This table collects 12 crystals with the half-Heusler structure together with their band gap, lattice parameter a and density. The values come from calculations with PBEsol, run in Quantum ESPRESSO. The mean atomic mass in the table is not a result of the calculations. It follows directly from the chemical formula.

\begin{tabular}{lrrrr}
\hline
crystal & band gap (eV) & mean atomic mass (u) & a (Å) & density (g/cm³) \\
\hline
TiCoSi & 0.0 & 44.96 & 5.508 & 5.36 \\
KNaSe & 2.0 & 47.02 & 7.242 & 2.47 \\
MgAgN & 0.0 & 48.73 & 5.445 & 6.02 \\
BaHF & 3.6 & 52.45 & 6.189 & 4.41 \\
ScRhS & 0.0 & 59.98 & 5.849 & 5.97 \\
NiRuSi & 0.0 & 62.62 & 5.452 & 7.70 \\
TiRhAs & 0.8 & 75.23 & 5.828 & 7.57 \\
LiMgBi & 0.5 & 80.08 & 6.756 & 5.17 \\
ZnGaSb & 0.0 & 85.62 & 6.465 & 6.31 \\
HfAlCu & 0.0 & 89.67 & 5.926 & 8.59 \\
ScNiBi & 0.2 & 104.21 & 6.169 & 8.84 \\
NbCoPb & 1.0 & 119.68 & 5.976 & 11.18 \\
\hline
\end{tabular}

As a general tendency, the mean atomic mass is higher where the density is higher. Here is one case that does not fit: the density is 6.02 g/cm³ for MgAgN and 5.17 g/cm³ for LiMgBi, while the mean atomic mass is 48.73 u for MgAgN and 80.08 u for LiMgBi, so MgAgN has the lower mean atomic mass of the two.

Why is LiMgBi the less dense of the two, even though its atoms are heavier? Each atom takes up more room: 25.694 Å³ against 13.451 Å³ for MgAgN. Density is the mean atomic mass divided by the volume per atom, so the extra room more than makes up for the extra mass. Of all the crystals in the table, NbCoPb has the highest density, 11.18 g/cm³, and KNaSe has the lowest, 2.47 g/cm³.

One thing to know about PBEsol: its band gaps are usually too small compared with measurements.